Computed band gap, formation energy and bulk modulus for a set of crystals of space group Cmmm that contain tin

Using the unnamed code with PBE, we calculated the band gap, formation energy and bulk modulus of 11 crystals of space group Cmmm that contain tin. The table summarizes the values. The mean atomic mass in the table is not a result of the calculations. It follows directly from the formula.

```json
[
  {"crystal": "MgIn2Sn", "band gap (eV)": 0.00, "formation energy (eV/atom)": -0.0364, "mean atomic mass (u)": 93.16, "bulk modulus (GPa)": 40},
  {"crystal": "Mg2InSn", "band gap (eV)": 0.00, "formation energy (eV/atom)": -0.1170, "mean atomic mass (u)": 70.53, "bulk modulus (GPa)": 43},
  {"crystal": "Ba3Zr2SnO9", "band gap (eV)": 3.58, "formation energy (eV/atom)": -2.9253, "mean atomic mass (u)": 57.14, "bulk modulus (GPa)": 145},
  {"crystal": "Ba2SrZr2SnO9", "band gap (eV)": 3.69, "formation energy (eV/atom)": -2.9139, "mean atomic mass (u)": 53.83, "bulk modulus (GPa)": 147},
  {"crystal": "Zr2Sn3O10", "band gap (eV)": 2.24, "formation energy (eV/atom)": -2.3016, "mean atomic mass (u)": 46.57, "bulk modulus (GPa)": 181},
  {"crystal": "Hf2Sn3O10", "band gap (eV)": 2.20, "formation energy (eV/atom)": -2.3284, "mean atomic mass (u)": 58.21, "bulk modulus (GPa)": 185},
  {"crystal": "Ti2Sn3O10", "band gap (eV)": 1.65, "formation energy (eV/atom)": -2.1517, "mean atomic mass (u)": 40.79, "bulk modulus (GPa)": 187},
  {"crystal": "GeSnO4", "band gap (eV)": 0.67, "formation energy (eV/atom)": -1.5530, "mean atomic mass (u)": 42.56, "bulk modulus (GPa)": 189},
  {"crystal": "SnSiO4", "band gap (eV)": 1.83, "formation energy (eV/atom)": -1.9662, "mean atomic mass (u)": 35.13, "bulk modulus (GPa)": 222},
  {"crystal": "Si2GeSnO8", "band gap (eV)": 2.20, "formation energy (eV/atom)": -1.9955, "mean atomic mass (u)": 31.29, "bulk modulus (GPa)": 227},
  {"crystal": "HfSi2SnO8", "band gap (eV)": 2.56, "formation energy (eV/atom)": -2.3952, "mean atomic mass (u)": 40.11, "bulk modulus (GPa)": 229}
]
```

At the upper end of the bulk modulus values is HfSi2SnO8, with 229 GPa. At the lower end is MgIn2Sn, with 40 GPa. The mean atomic mass and the bulk modulus mostly move in opposite directions. A crystal with a higher mean atomic mass usually has a lower bulk modulus. Comparing Hf2Sn3O10 with Ba2SrZr2SnO9 shows an exception. The mean atomic mass of Hf2Sn3O10 is higher (58.21 u against 53.83 u), while its bulk modulus is higher (185 GPa against 147 GPa). Taking the 3 crystals that contain silicon as one group, their mean bulk modulus is 226 GPa. The remaining crystals have a mean of 140 GPa. The series Ti2Sn3O10 187 GPa, Zr2Sn3O10 181 GPa, Hf2Sn3O10 185 GPa differs only in one element, taken further down the same group each time. The bulk modulus does not follow one direction throughout.